**Outward shift of the neighbours and maximum shift of a host atom of silicon vacancies in crystals that contain germanium**

Let's look at 8 silicon vacancies in crystals that contain germanium. We use GPAW with PBE to calculate their outward shift of the neighbours and maximum shift of a host atom, and the table sums them up.

| crystal | crystal structure | defect | mean outward shift of neighbours (Å) | max. shift of a host atom (Å) |
|---|---|---|---|---|
| Si9Ge | Cm | Si vacancy (site 6 of 9), cell of 29 atoms | -0.58 | 2.12 |
| SiGe3 | P3m1 | Si vacancy (site 1 of 3), cell of 35 atoms | -0.26 | 0.27 |
| SiGe7 | Amm2 | Si vacancy, cell of 31 atoms | -0.24 | 0.31 |
| Si4Ge | C2/m | Si vacancy (site 2 of 4), cell of 29 atoms | -0.20 | 0.28 |
| Si3Ge5 | Cm | Si vacancy (site 1 of 6), cell of 31 atoms | -0.13 | 0.49 |
| Si3Ge2 | R3m | Si vacancy (site 6 of 6), cell of 39 atoms | -0.11 | 0.35 |
| Si5Ge6Sn | Cm | Si vacancy (site 2 of 5), cell of 35 atoms | -0.11 | 0.26 |
| Si4GeSn2C5 | P3m1 | Si vacancy (site 1 of 4), cell of 35 atoms | 0.08 | 0.39 |

Of all these crystals, the Si vacancy in Si5Ge6Sn shows the smallest maximum shift of a host atom at 0.26 Å, while the Si vacancy in Si9Ge reaches 2.12 Å, the largest maximum shift of a host atom here. In this table, maximum shift of a host atom and outward shift of the neighbours don't track each other in any clear way.